The work function and density of states near the Fermi level of 7 films that contain nitrogen fill the table below. None of these numbers is measured. Quantum ESPRESSO computes them all with LDA.

\begin{tabular}{lrrrr}
\hline
crystal & crystal structure & film & work function (eV) & DOS within 0.2 eV of the Fermi level (states/eV per atom) \\
\hline
TaNb2N3(11-20) & – & 9 Å, Ta at the surface & 4.724 & 0.555 \\
TiN(001) & rock salt & 6.3 Å & 3.163 & 0.385 \\
ZrMoCN(11-20) & P3m1 & 9.0 Å & 3.999 & 0.486 \\
VMoN2(11-20) & P6\_3/mmc & 6.9 Å & 4.244 & 0.609 \\
MoN(11-20) & P6\_3/mmc & 5.6 Å & 4.495 & 0.570 \\
WMoN2(11-20) & P6\_3/mmc & 4.2 Å & 4.399 & 0.475 \\
Nb2GaN3(11-20) & – & 9 Å, Ga at the surface & 4.902 & 0.275 \\
\hline
\end{tabular}

Nb2GaN3(11-20) has the largest work function in the table, 4.902 eV, while TiN(001) has the smallest, 3.163 eV. In these crystals, the density of states near the Fermi level does not follow the work function in any clear way.